The table lists the net spin moment per atom and formation energy of 9 crystals that contain cobalt, calculated with PBEsol in the unnamed code.

| crystal | net moment per atom (μB) | formation energy (eV/atom) |
|---|---|---|
| CoIrMo (Imma) | 0.36 | 0.0175 |
| MnCo2MoP2 (Pmn2_1) | 0.52 | -0.6947 |
| Fe3Co5Pt8 (Amm2) | 1.30 | -0.1184 |
| ThCoAu (P6_3/mmc) | 0.27 | -0.2906 |
| Fe8Co3Ni (Pm-3m) | 2.24 | 0.5521 |
| Co5RhMo2 (Amm2) | 0.20 | -0.1077 |
| Al2Co6C (P4/mmm) | 0.44 | -0.2564 |
| Ca2Co2O5 (Pbam) | 0.50 | -1.8915 |
| CoPd2IrGe2 (P4/nmm) | 0.04 | -0.2749 |

The largest net spin moment per atom in the table belongs to Fe8Co3Ni, the smallest net spin moment per atom to CoPd2IrGe2. Between formation energy and net spin moment per atom, the values in the table reveal no clear connection.